For 13 point defects in crystals that contain sulfur, the change in volume per atom, distance to the site's neighbours and substitution energy given here were obtained from PBE+D3(BJ) calculations carried out with the unnamed code.

| crystal | crystal structure | defect | change in volume (%) | mean distance to neighbours (Å) | substitution energy (eV) |
|---|---|---|---|---|---|
| Bi3Te2S | P-3m1 | I-doped, cell of 36 atoms | 3.03 | 3.2135 | 0.072 |
| TaMoS4 | P-6m2 | W-doped, +1% biaxial strain in the (0001) plane, cell of 24 atoms | 0.08 | 2.4222 | 0.135 |
| Pd2Te2SeS | P3m1 | I-doped, cell of 36 atoms | 1.95 | 2.7257 | 0.232 |
| TiPdMoS6 | Cm | Se-doped, cell of 27 atoms | 0.82 | 2.6263 | 0.281 |
| ZrMoS4 | P-6m2 | I-doped, −1.6% biaxial strain in the (0001) plane, cell of 24 atoms | 3.57 | 2.9162 | 0.356 |
| Pt2Se3S | P3m1 | Br-doped, cell of 24 atoms | 1.80 | 2.6473 | 0.525 |
| Ga2In2Se3S | P3m1 | Br-doped, cell of 32 atoms | 2.06 | 2.7574 | 0.703 |
| Zr2TeSe2S | P3m1 | Bi-doped, cell of 48 atoms | −0.21 | 3.2654 | 0.939 |
| InSbTe2S | R3m | P-doped, cell of 35 atoms | −1.81 | 2.8334 | 0.946 |
| PdS2 | Pbca | Au-doped, cell of 24 atoms | 0.92 | 2.4436 | 1.248 |
| NbWSeS3 | P3m1 | P-doped, cell of 24 atoms | −0.29 | 2.4131 | 1.789 |
| ZrVS4 | P-6m2 | As-doped, +1% biaxial strain in the (0001) plane, cell of 24 atoms | −0.81 | 2.7808 | 2.477 |
| TaMoTeS3 | P3m1 | Bi-doped, cell of 24 atoms | 4.72 | 2.6939 | 4.488 |

Within this set, knowing the change in volume per atom of a crystal says little about its distance to the site's neighbours. Averaged over the 5 entries that contain tellurium, the distance to the site's neighbours is 2.9464 Å, compared with 2.6259 Å for the rest. At one end of the range stands Bi-doped Zr2TeSe2S, whose distance to the site's neighbours of 3.2654 Å is the largest in the table, and at the other end P-doped NbWSeS3, with 2.4131 Å.